## Calculated transverse speed of sound, lattice parameter a and Poisson's ratio for crystals of space group I-42m that contain oxygen

Listed here are 8 crystals of space group I-42m that contain oxygen and their transverse speed of sound, lattice parameter a and Poisson's ratio, each value calculated by the unnamed code with PBE.

```
crystal	transverse speed of sound (km/s)	a (Å)	Poisson's ratio
Be3CoO4	5.116	4.051	0.272
ZnBe3O4	5.170	4.057	0.258
MgBe3O4	5.806	4.066	0.265
Be3CdO4	4.100	4.251	0.295
Be3HgO4	3.385	4.283	0.301
CaBe3O4	4.310	4.408	0.328
Zr2GeSnO8	3.135	5.047	0.352
Na3BiO4	1.881	5.244	0.340
```

Lattice parameter a tends to be larger where Poisson's ratio is higher. Be3CoO4 and ZnBe3O4 go against this: Be3CoO4 has the higher Poisson's ratio (0.272 against 0.258) but the smaller lattice parameter a (4.051 Å against 4.057 Å). The lattice parameter a of Na3BiO4, 5.244 Å, is the largest in the table. That of Be3CoO4, 4.051 Å, is the smallest.